Calculations were carried out with UPET at the PET-OMat-S+D3(BJ) level for 7 crystals of space group P4/nmm that contain chlorine. The lattice parameter c and volume per atom obtained are listed below. The column for the mean atomic mass is given by the formula and does not depend on the calculations.

```
crystal  mean atomic mass (u)  c (Å)  volume per atom (Å³)
TiBrCl                     54  6.376                  21.7
YClO                       47  6.552                  16.6
CaClF                      32  6.754                  17.0
LaClO                      63  6.873                  19.2
BaClF                      64  7.295                  23.6
BiClO                      87  7.356                  18.6
LaSCl                      69  7.606                  23.1
```

The lattice parameter c and the mean atomic mass are found to rise together in most cases. Not every pair fits. For CaClF the lattice parameter c is 6.754 Å and the mean atomic mass is 32 u. For TiBrCl they are 6.376 Å and 54 u. The mean atomic mass of CaClF is lower, although its lattice parameter c is larger.